Calculated density of states near the Fermi level and distance to the site's neighbours of point defects in crystals that contain gallium

VASP calculations at the PBE level were carried out for 6 point defects in crystals that contain gallium, and the resulting density of states near the Fermi level and distance to the site's neighbours are tabulated below.

| crystal | crystal structure | defect | DOS within 0.4 eV of the Fermi level (states/eV per atom) | mean distance to neighbours (Å) |
|---|---|---|---|---|
| Al2Ga2AsN3 | P3m1 | Hg-doped, cell of 32 atoms | 0.08 | 2.286 |
| TiAlGa | I-4m2 | Zn-doped, cell of 24 atoms | 0.43 | 2.802 |
| Nb2GaC | P6_3/mmc | P-doped, cell of 32 atoms | 0.47 | 2.336 |
| AlGaAsN | P3m1 | 12.5% Mg | 0.09 | 2.216 |
| Ti2AlGa | Pmmm | 25% Ta, +1% biaxial strain in the (001) plane | 0.71 | 2.845 |
| GaCuS2 | Cm | 25% Mg, −1% biaxial strain in the (10-10) plane | 0.19 | 2.440 |

The distance to the site's neighbours ranges from 2.216 Å for AlGaAsN with 12.5% Mg to 2.845 Å for Ti2AlGa with 25% Ta. The distance to the site's neighbours is mostly larger where the density of states near the Fermi level is higher. An exception is formed by P-doped Nb2GaC and Zn-doped TiAlGa: the density of states near the Fermi level of P-doped Nb2GaC (0.47 states/eV per atom) is higher than that of Zn-doped TiAlGa (0.43 states/eV per atom), yet its distance to the site's neighbours (2.336 Å) is smaller than that of Zn-doped TiAlGa (2.802 Å).